Values for band gaps of 16 crystals that contain oxygen come from rSCAN calculations run in VASP. The crystal structures used here were relaxed with PBEsol first. Mean atomic masses are from the formulas, not from the runs.

```
crystal	structure	mean atomic mass (u)	band gap (eV)
NbBO4	I4_1/amd	28.0	3.114
BaHfTi2O6	P4/mmm	50.8	0.000
La2NbZnO6	P4/mmm	53.2	0.000
Sr4TeO3	Pm-3m	65.8	2.549
Ba2ZrTiO6	Fm-3m	51.0	2.817
Zr3HfO8	C2/m	48.3	4.202
BaBiO3	cubic perovskite	78.9	0.000
GaFe2O4	spinel	35.1	0.000
Ba3Mn2RuO9	R3m	51.1	0.000
BaSrTiMnO6	Pmmm	42.4	0.238
TaPb2BiO6	P4/mmm	90.0	0.000
LaBiO3	R3c	79.2	3.586
ZrHfO4	P2_1/m	55.6	4.812
CoP2O6	P4_2/mnm	24.1	1.278
NaBiO3	R-3	56.0	1.567
NbPO5	P4/nmm	29.1	3.711
```

In this set, the band gap shows no clear trend with the mean atomic mass. The mean atomic mass of BaHfTi2O6 and Ba2ZrTiO6 is nearly the same, 50.8 u vs 51.0 u, while the band gap is 0.000 eV vs 2.817 eV.